## A comparison of volume per atom and minimum direct gap for crystals that contain tin

The 12 crystals that contain tin in the table below are compared by their volume per atom and minimum direct gap, which were computed with VASP 6.6.1 at the r2SCAN level. The mean atomic mass is included for comparison, and it is obtained from the chemical formula rather than from the calculations.

```
crystal             volume per atom (Å³)  minimum direct gap (eV)  mean atomic mass (u)
Sn8Pb2Te5Se5 (Cm)                 31.024                      0.2                 119.8
SiSn (P-6m2)                      27.123                      0.4                  73.4
Si5Ge3Sn2 (Cm)                    23.378                      0.6                  59.6
ZrPtSn2S8 (C2/m)                  22.893                      1.1                  65.0
ZrSnPb2S6 (Cm)                    27.780                      1.9                  81.7
MgSc2SnO6 (Imm2)                  12.003                      2.1                  32.9
HfTiSn2O6 (Fm-3m)                 12.898                      2.2                  56.0
Cs2SnSe3 (C2/m)                   41.256                      2.2                 103.6
SrSn2PbO6 (P4/mmm)                13.524                      3.1                  62.8
Sn2SO5 (C2/m)                     14.647                      3.2                  43.7
HfSnO4 (I4_1/a)                   11.246                      3.8                  60.2
MgSnB2O6 (R-3)                     9.576                      4.8                  26.1
```

The two ends of the range of volume per atom are Cs2SnSe3, with the largest volume per atom of 41.256 Å³, and MgSnB2O6, with the smallest volume per atom of 9.576 Å³. In most cases, the crystals with a larger volume per atom are also the ones whose mean atomic mass is higher, so the two properties tend to rise together. Sn2SO5 does not follow this trend, however: its volume per atom is larger than that of HfSnO4 (14.647 Å³ against 11.246 Å³), yet its mean atomic mass, 43.7 u, is lower than the 60.2 u of HfSnO4. Another case that goes against the trend involves Si5Ge3Sn2 and SrSn2PbO6, where the volume per atom of Si5Ge3Sn2 (23.378 Å³) is larger than that of SrSn2PbO6 (13.524 Å³), while the mean atomic mass of Si5Ge3Sn2, at 59.6 u, is lower than that of SrSn2PbO6, at 62.8 u. Taking only the 6 crystals that contain oxygen, the mean volume per atom is 12.316 Å³, while for the remaining crystals it is 28.909 Å³.